# Density and volume per atom of crystals of space group Pnma

The values in this table were calculated, not taken from elsewhere: density and volume per atom for 13 crystals of space group Pnma, from CHGNet 0.3.0 runs in the chgnet package. The mean atomic mass was not a result of the calculations but followed from the formula.

| crystal | density (g/cm³) | mean atomic mass (u) | volume per atom (Å³) |
|---|---|---|---|
| CaH2 | 1.97 | 14.03 | 11.83 |
| TiSO5 | 2.69 | 22.85 | 14.08 |
| SrH2 | 3.36 | 29.88 | 14.75 |
| SrCO3 | 3.62 | 29.53 | 13.55 |
| LiMnAsO4 | 3.92 | 28.69 | 12.14 |
| CaRuO3 | 5.36 | 37.83 | 11.73 |
| YNi | 6.07 | 73.80 | 20.18 |
| MnCoSi | 6.61 | 47.32 | 11.89 |
| MnCuAs | 7.37 | 64.47 | 14.53 |
| CoB | 7.47 | 34.87 | 7.76 |
| ScBiO3 | 7.48 | 60.39 | 13.41 |
| NiGe | 7.97 | 65.66 | 13.68 |
| PdGe | 8.88 | 89.53 | 16.75 |

The lowest density belonged to CaH2 (1.97 g/cm³) and the highest density to PdGe (8.88 g/cm³). Crystals with a higher density mostly had a higher mean atomic mass as well. This did not hold for CoB compared with YNi. With a higher density of 7.47 g/cm³ against 6.07 g/cm³, CoB still had a lower mean atomic mass, 34.87 u against 73.80 u. Density is the mean atomic mass over the volume per atom. For YNi the volume per atom was 20.18 Å³, against 7.76 Å³ for CoB, which was enough to make YNi the less dense crystal even with its heavier atoms.